Calculated formation energy and longitudinal speed of sound for crystals that contain molybdenum

I ran 13 crystals that contain molybdenum through VASP at the PBEsol level. The table gives their formation energy and longitudinal speed of sound.

\begin{tabular}{lrrr}
\hline
crystal & structure & formation energy (eV/atom) & longitudinal speed of sound (km/s) \\
\hline
K3Mo2IO7 & P6\_3/mmc & -2.050 & 3.187 \\
Sr2WMoO8 & I-4 & -2.676 & 4.555 \\
W5Mo3 & R32 & 0.088 & 5.464 \\
Nb2Mo & P-3m1 & -0.078 & 5.553 \\
TiNbMo2 & Cmmm & -0.083 & 5.883 \\
NbMo & Cmme & -0.063 & 6.007 \\
HfMoN2F2 & P-4m2 & -1.613 & 6.224 \\
TaAlMoC & P-6m2 & -0.390 & 6.254 \\
NiMo & P4/mmm & -0.008 & 6.268 \\
RuMoSi & half-Heusler & -0.242 & 6.553 \\
SrMoO3 & cubic perovskite & -2.537 & 7.107 \\
NbW2MoSi8 & Cmmm & -0.519 & 7.436 \\
Al5Mo & P6\_322 & -0.241 & 7.863 \\
\hline
\end{tabular}

I see no clear link between formation energy and longitudinal speed of sound in this table.